# Table of Debye temperature, bulk modulus and elastic constant C33 for crystals of space group R3m that contain selenium

In this experiment the Debye temperature, bulk modulus and elastic constant C33 of 9 crystals of space group R3m that contain selenium were computed with PBE, and VASP 6.6.1 was used for all runs. The table collects the results.

| crystal | elastic Debye temperature (K) | bulk modulus (GPa) | C33 (GPa) |
|---|---|---|---|
| ZnCd4TeSe4 | 182 | 44 | 77 |
| Cd3Hg2Se2S3 | 179 | 49 | 80 |
| MgPbSeS | 258 | 57 | 96 |
| MgCdSe2 | 208 | 45 | 74 |
| NaSbSeS | 263 | 39 | 56 |
| MgHgTeSe | 165 | 37 | 59 |
| Cd2TeSe | 166 | 39 | 67 |
| Zn4Te3Se | 229 | 46 | 89 |
| MgPbTeSe | 207 | 45 | 70 |

In the elastic constant C33 column, the top value is found for MgPbSeS and the bottom value for NaSbSeS, 96 GPa and 56 GPa respectively. As a rule, where the bulk modulus is higher, the elastic constant C33 is higher too. MgPbTeSe and ZnCd4TeSe4 go against this tendency: MgPbTeSe has the higher bulk modulus (45 GPa against 44 GPa), yet its elastic constant C33 is lower, 70 GPa against 77 GPa.